For 9 crystals of space group Cm I calculated the effective electron mass, band gap and mean nearest-neighbour distance with r2SCAN, using VASP 6.6.1. The results are in the table.

| crystal | electron mass (mₑ) | band gap (eV) | mean nearest-neighbour distance (Å) |
|---|---|---|---|
| ScAl4Ga3N8 | 0.28 | 3.61 | 1.910 |
| YScAl2N4 | 0.40 | 1.45 | 2.058 |
| Hf3Ti3N4O6 | 1.14 | 2.27 | 1.977 |
| AlGaIn2Sb3As | 0.04 | 0.38 | 2.608 |
| Si4Ge5Sn | 0.24 | 0.51 | 2.417 |
| Si4SnC5 | 0.29 | 1.35 | 1.904 |
| LaNb2AlO8 | 1.27 | 3.40 | 1.910 |
| Zn2Cd3HgS6 | 0.15 | 1.35 | 2.422 |
| GaAgHg2SeS3 | 0.07 | 0.42 | 2.404 |

- Of all entries, ScAl4Ga3N8 comes out with the largest band gap (3.61 eV). The smallest band gap is that of AlGaIn2Sb3As, at 0.38 eV.
- As a rule in this table, a larger effective electron mass goes together with a larger band gap.
- An exception is YScAl2N4: its effective electron mass is larger than that of ScAl4Ga3N8 (0.40 mₑ against 0.28 mₑ), yet its band gap is smaller (1.45 eV against 3.61 eV).

Whether every crystal here can actually be made is not something these calculations show. Some are only known on paper.